### Shear modulus, formation energy and bulk modulus across crystals that contain boron

Here are 11 crystals that contain boron, each with its shear modulus, formation energy and bulk modulus as calculated with LDA in CP2K.

| crystal | structure | shear modulus (GPa) | formation energy (eV/atom) | bulk modulus (GPa) |
|---|---|---|---|---|
| In3BAs2P2 | Pmm2 | 30 | -0.016 | 74 |
| GaB3P2N2 | P-6m2 | 32 | 0.032 | 89 |
| InBP2 | R3m | 44 | 0.127 | 91 |
| BPS2O2 | C2 | 48 | -1.357 | 58 |
| Al2BAs2P | I-4m2 | 58 | -0.229 | 94 |
| Sc6TlSnB2 | Fm-3m | 70 | -0.547 | 90 |
| GaBSbP | P3m1 | 70 | -0.032 | 96 |
| InBAsN | P3m1 | 70 | -0.210 | 127 |
| AlBP2 | R3m | 76 | -0.253 | 111 |
| B4Sb3As | P-43m | 101 | 0.308 | 116 |
| GaB2P3 | Imm2 | 110 | -0.315 | 137 |

The highest formation energy belongs to B4Sb3As (0.308 eV/atom), the lowest formation energy to BPS2O2 (-1.357 eV/atom). Sorting by formation energy leaves the shear modulus scattered without a visible pattern.